Calculated Fermi velocity and density of states near the Fermi level for crystals that contain iridium

Here are Fermi velocity and density of states near the Fermi level for 7 crystals that contain iridium. None of these are measured. They were calculated with PW91 in SIESTA. Before these calculations, the structures had been relaxed with PBEsol. Note on the mass column: it is taken from the formula, not from the calculations.

```
crystal  structure  mean Fermi velocity (×10⁵ m/s)  mean atomic mass (u)  DOS within 0.2 eV of the Fermi level (states/eV per atom)
CoIr2    CdI2 type                            4.63                   148                                                      1.068
IrRu       WC type                            5.59                   147                                                      0.871
IrMo       WC type                            5.87                   144                                                      0.769
IrMo          R-3m                            6.39                   144                                                      0.800
CuIr          R-3m                            3.87                   128                                                      1.103
CuIr     CsCl type                            3.12                   128                                                      1.751
TiCoIr2       P4mm                            2.36                   123                                                      1.073
```

- The highest density of states near the Fermi level in the table belongs to CuIr (CsCl type). The lowest belongs to IrMo (WC type).
- As a rule, a higher Fermi velocity comes with a lower density of states near the Fermi level. The rule is not strict.
- The tendency does not hold for IrMo (R-3m) and IrMo (WC type). The Fermi velocity is 6.39 ×10⁵ m/s for IrMo (R-3m) and 5.87 ×10⁵ m/s for IrMo (WC type). The density of states near the Fermi level is 0.800 states/eV per atom for IrMo (R-3m) and 0.769 states/eV per atom for IrMo (WC type), so higher for IrMo (R-3m).